This table contains distance to the site's neighbours, change in volume per atom and substitution energy of 13 lead-doped crystals, computed at the PET-OMat-S level with UPET.

```
crystal    crystal structure                      defect  mean distance to neighbours (Å)  change in volume (%)  substitution energy (eV)
Al10WMo                 P312  Pb-doped, cell of 36 atoms                             2.91                  2.74                       2.6
Si3GeSnC3               P3m1  Pb-doped, cell of 32 atoms                             2.78                  1.21                       1.2
In3Ag5                 P-3m1  Pb-doped, cell of 32 atoms                             3.07                  1.58                       0.1
ZrN                rock salt  Pb-doped, cell of 32 atoms                             2.47                  2.81                       6.6
AlIn2As2P               P3m1  Pb-doped, cell of 24 atoms                             2.73                  1.62                       1.2
PdSe2                   Pa-3  Pb-doped, cell of 24 atoms                             3.00                  6.02                       0.6
Ga2InBP4                P3m1  Pb-doped, cell of 32 atoms                             2.59                  0.76                       1.2
SrTiO3                I4/mcm  Pb-doped, cell of 40 atoms                             2.13                  2.97                       7.9
Y3InN4                I4/mmm  Pb-doped, cell of 32 atoms                             2.53                  1.43                       1.2
Ga5In2P7                Imm2  Pb-doped, cell of 28 atoms                             2.65                  1.14                       1.4
Al3Rh2Ru              P4/mmm  Pb-doped, cell of 24 atoms                             2.70                  3.53                       3.5
InCuTe2                I-42d  Pb-doped, cell of 32 atoms                             3.05                  1.25                       0.7
AlInCu2O4              P-3m1  Pb-doped, cell of 32 atoms                             2.34                  7.45                       5.3
```

Where the distance to the site's neighbours is larger, the substitution energy is usually lower. An exception is seen for Pb-doped Al10WMo and Pb-doped Ga2InBP4: Pb-doped Al10WMo has the larger distance to the site's neighbours of the two (2.91 Å against 2.59 Å), yet its substitution energy is higher (2.6 eV against 1.2 eV). At the top of the range in distance to the site's neighbours stands Pb-doped In3Ag5 with 3.07 Å. At the bottom stands Pb-doped SrTiO3 with 2.13 Å. Neutral defects are assumed throughout, with energies for atoms exchanged with the pure elements.